**Maximum gap near the Fermi level, distance to the site's neighbours and change in volume per atom for a set of point defects in crystals that contain sulfur**

We have now completed PBE calculations in CP2K for 13 point defects in crystals that contain sulfur, and the table below gives the resulting maximum gap near the Fermi level, distance to the site's neighbours and change in volume per atom for each of them.

```
crystal,crystal structure,defect,max. gap near the Fermi level (eV),mean distance to neighbours (Å),change in volume (%)
SnPb4S5,Immm,12.5% Li,0.29,2.8949,-4.04
SnPbSeS,R3m,14.3% N,0.25,2.8377,-1.72
Pb5Se3S2,C2/m,"Bi-doped, cell of 30 atoms",0.34,2.9667,0.00
Na3AsS4,I-43m,"Sn-doped, cell of 32 atoms",1.42,2.4196,1.09
Ga2HgS4,I-4,"10% Si, +1% biaxial strain in the (001) plane",1.59,2.1626,0.17
Pb2TeS,R-3m,"C-doped, −1.5% biaxial strain in the (0001) plane, cell of 28 atoms",0.22,2.7291,-2.32
PtSnS,P2_13,12.5% I,0.48,2.7717,4.02
Pb3Se2S,Immm,"Ga-doped, cell of 30 atoms",0.26,3.0706,-1.78
Zn4Te2SeS,Amm2,12.5% Cu,0.41,2.5061,-1.62
KYSO,Pmm2,12.5% Cl,1.65,2.7981,4.30
NaLuS2,R-3m,"Cd-doped, cell of 28 atoms",1.80,2.9403,0.90
Pb3TeS2,P-3m1,"Se-doped, cell of 24 atoms",0.24,3.1579,-1.29
KIn2AgS4,I-4,25% Cl,0.26,2.9629,-5.11
```

- Of all the entries, Cd-doped NaLuS2 shows the largest maximum gap near the Fermi level, namely 1.80 eV, and C-doped Pb2TeS the smallest, namely 0.22 eV.
- On the whole, crystals with a larger change in volume per atom also tend to have a larger maximum gap near the Fermi level, although the trend is not without exceptions.
- This tendency does not hold everywhere. Se-doped Pb3TeS2 has a larger change in volume per atom than SnPb4S5 with 12.5% Li (-1.29 % against -4.04 %), yet its maximum gap near the Fermi level of 0.24 eV is smaller than the 0.29 eV of SnPb4S5 with 12.5% Li.
- On average, the maximum gap near the Fermi level is 0.27 eV among the 6 crystals that contain lead, compared with 1.09 eV among the rest of the table.